This table gathers electron affinity and mean nearest-neighbour distance for 10 films that contain tin. All of them came from PBE calculations run in GPAW.

| crystal | crystal structure | film | electron affinity (eV) | mean nearest-neighbour distance (Å) |
|---|---|---|---|---|
| SnPbTe2(11-20) | R-3m | 9.2 Å | 3.9 | 3.0135 |
| Ge4SnTe4S(010) | Cm | 4.2 Å | 3.9 | 2.7059 |
| Lu3Zn2AuSn3(110) | – | 7 Å, Zn at the surface | 4.0 | 2.8390 |
| Si2Ge2SnC(010) | Cm | 3.7 Å | 4.1 | 2.0698 |
| Sn2SeS(100) | Pmn2_1 | 6.2 Å | 4.3 | 2.5703 |
| NiSnAs2(11-20) | R3m | 6.0 Å | 4.5 | 2.3614 |
| Cu2SnS3(010) | Cc | 11.6 Å | 4.8 | 2.3162 |
| MgSnAs2(11-20) | R3m | 6.4 Å | 4.9 | 2.5792 |
| Zr3Sn2O10(100) | – | 9 Å, Sn at the surface | 5.1 | 2.0818 |
| SnSiO4(110) | I4_1/amd | 9.3 Å | 6.1 | 1.7417 |

At one end of the range was SnPbTe2(11-20), with a mean nearest-neighbour distance of 3.0135 Å. At the other was SnSiO4(110), with 1.7417 Å. Crystals with a larger mean nearest-neighbour distance mostly had a smaller electron affinity. A counterexample came from MgSnAs2(11-20) and Si2Ge2SnC(010): with 2.5792 Å the mean nearest-neighbour distance of MgSnAs2(11-20) was larger than the 2.0698 Å of Si2Ge2SnC(010), but its electron affinity of 4.9 eV was larger than 4.1 eV.